## Crystals of space group I-42m compared by lattice parameter a and density

For 18 crystals of space group I-42m we tabulate the lattice parameter a and density. These are computed results, obtained with optB88-vdW using SIESTA. We include the mean atomic mass for comparison, but it is derived from the formula rather than from the calculations.

```
crystal     mean atomic mass (u)   a (Å)  density (g/cm³)
Zn2GaCuTe4                 96.80  6.1437             5.59
Cu2HgSnSe4                 95.28  5.9952             6.05
ZnCu2SiTe4                 91.37  6.1024             5.39
Ca2InAgSe4                 77.34  6.5483             4.04
Mg2InAgSe4                 73.40  6.1295             4.37
Cu2HgSnS4                  71.83  5.6962             5.32
NaMn2InSe4                 70.45  6.1689             4.23
Cu3SbS4                    55.08  5.4800             4.45
CaRu2PbO6                  54.54  5.4996             7.43
BaCaRu2O6                  47.55  5.5698             6.30
NaMn2InS4                  46.99  5.8356             3.29
Mg2InCuS4                  44.40  5.6857             3.25
ScTi2AuO6                  43.37  5.2988             6.50
SrCaRu2O6                  42.58  5.4784             5.87
HfTi3O8                    37.51  4.8773             6.00
Mg2ScCuS4                  35.67  5.5948             2.65
ScTi2CuO6                  30.02  5.2618             4.67
Li3PS4                     22.50  5.5854             1.89
```

The lattice parameter a and the mean atomic mass tend to rise together: a larger lattice parameter a mostly goes with a higher mean atomic mass. The trend does not hold for Li3PS4 and ScTi2AuO6. Although the lattice parameter a of Li3PS4 is larger (5.5854 Å against 5.2988 Å), its mean atomic mass of 22.50 u is lower than the 43.37 u of ScTi2AuO6.

A word of caution: calculations like these cannot establish that every crystal listed can be made, and some exist only on paper.